Calculated elastic constant C13, elastic constant C11, bulk modulus and elastic constant C44 for crystals of space group R3m

The table below lists elastic constant C13, elastic constant C11, bulk modulus and elastic constant C44 for 18 crystals of space group R3m. All values are calculated, using PET-OMAD-S in UPET 0.3.1.

```
crystal       C13 (GPa)  C11 (GPa)  bulk modulus (GPa)  C44 (GPa)
TiRuCN           151.30     500.54                 259      33.40
ZrHfTi2N4        183.86     440.09                 253     185.78
Sc3AlInN5         98.66     385.76                 200     101.93
GaInN2            85.63     249.17                 148      57.32
AlBP2             54.85     174.33                 104      59.64
AlGa3P3N          52.17     173.92                  96      49.20
Cd7SeS6           42.80      86.27                  59      13.78
In2AsP            32.98     102.91                  59      23.97
CdPb3Se3S         44.51      79.16                  54      30.95
Zn2Cd2TeSe3       35.14      81.09                  52      16.36
Zn4Te3Se          29.38      88.88                  51      20.70
Ga2In3Sb3As2      29.87      74.55                  47      20.71
MgCd3Te2S2        32.97      69.62                  47      12.35
Hf4SeS7           21.27      84.78                  44      26.44
In5Sb4P           27.11      74.44                  44      17.99
GaIn3Bi2As2       27.21      68.92                  43      16.51
ZnCdTe2           26.31      68.46                  42      16.10
AlGa3Bi4          24.40      67.05                  40      14.57
```

There is a rough trend. A higher elastic constant C11 mostly comes with a higher elastic constant C44. It doesn't hold for every pair. Cd7SeS6 has an elastic constant C11 of 86.27 GPa and In5Sb4P one of 74.44 GPa. Still, the elastic constant C44 of Cd7SeS6 (13.78 GPa) is lower than that of In5Sb4P (17.99 GPa). Another case is Zn4Te3Se against CdPb3Se3S. With 88.88 GPa against 79.16 GPa, Zn4Te3Se has the higher elastic constant C11. Even so, its elastic constant C44 is lower: 20.70 GPa for Zn4Te3Se and 30.95 GPa for CdPb3Se3S. Group the crystals by whether they contain nitrogen. The 5 that do have a mean elastic constant C44 of 85.53 GPa. The others come to 22.31 GPa.